# Calculated density and longitudinal speed of sound of crystals of four elements

For each of 8 crystals of four elements, the table gives density and longitudinal speed of sound. Values are results of PET-MAD-S 1.6 calculations carried out with UPET 0.3.1.

```
crystal,structure,density (g/cm³),longitudinal speed of sound (km/s)
Nb3V2CN4,Amm2,7.4,8.6
Zr2HfTiN4,Pmm2,8.4,7.4
Cd2SiGeO6,R3,6.5,6.5
CsKMg2F6,Fm-3m,4.0,5.7
K2ZnCdP2,P-6m2,3.4,4.7
InBSbAs,Pm,5.9,4.4
Zn5CdTe5S,P3m1,5.5,3.7
CsKClF,P4/mmm,2.9,3.3
```

In this table the longitudinal speed of sound is highest for Nb3V2CN4 and lowest for CsKClF, with values of 8.6 km/s and 3.3 km/s. Crystals with a higher density tend to have a higher longitudinal speed of sound as well, though not in every case. A counterexample is InBSbAs against CsKMg2F6: its density is higher (5.9 g/cm³ against 4.0 g/cm³), but its longitudinal speed of sound of 4.4 km/s is lower than the 5.7 km/s of CsKMg2F6. A further exception is Zn5CdTe5S. Its density is higher than that of K2ZnCdP2 (5.5 g/cm³ against 3.4 g/cm³), yet its longitudinal speed of sound is lower (3.7 km/s against 4.7 km/s).